Using GPAW 26.7.0 with revPBE, we calculated the band gaps of 13 crystals that contain niobium. Here are the numbers. The crystal structures used here had been relaxed beforehand with r2SCAN. The mean atomic mass in the table comes straight from the formula, not from the calculations.

| crystal | structure | band gap (eV) | mean atomic mass (u) |
|---|---|---|---|
| NbCu3S2O2 | Cmm2 | 1.34 | 47.5 |
| NbCu3Se2S2 | Cmm2 | 1.49 | 63.2 |
| Y2NbTe2S | P-3m1 | 0.00 | 93.0 |
| ScNbN2O | Cmmm | 1.24 | 36.4 |
| TaNb2N3 | P-62m | 0.00 | 68.1 |
| NbW2Mo3 | Cmm2 | 0.00 | 124.7 |
| Ta3NbN4O4 | Cm | 2.06 | 63.0 |
| Mg2ScNbO6 | P4/mmm | 1.20 | 28.2 |
| Nb2AsP | Cm | 0.00 | 72.9 |
| TaNbWC3 | I4mm | 0.00 | 82.3 |
| Ta6NbSbN8O8 | P1 | 2.18 | 64.2 |
| NbPtIrW5 | Pmm2 | 0.00 | 174.9 |
| Ba2ScNbO6 | P4/mmm | 0.59 | 50.9 |

There is a tendency for a higher mean atomic mass to come with a smaller band gap, with some exceptions. For Ta6NbSbN8O8 against Mg2ScNbO6 it works the other way: the higher mean atomic mass belongs to Ta6NbSbN8O8 (64.2 u against 28.2 u), but the band gap of Ta6NbSbN8O8 is larger (2.18 eV against 1.20 eV).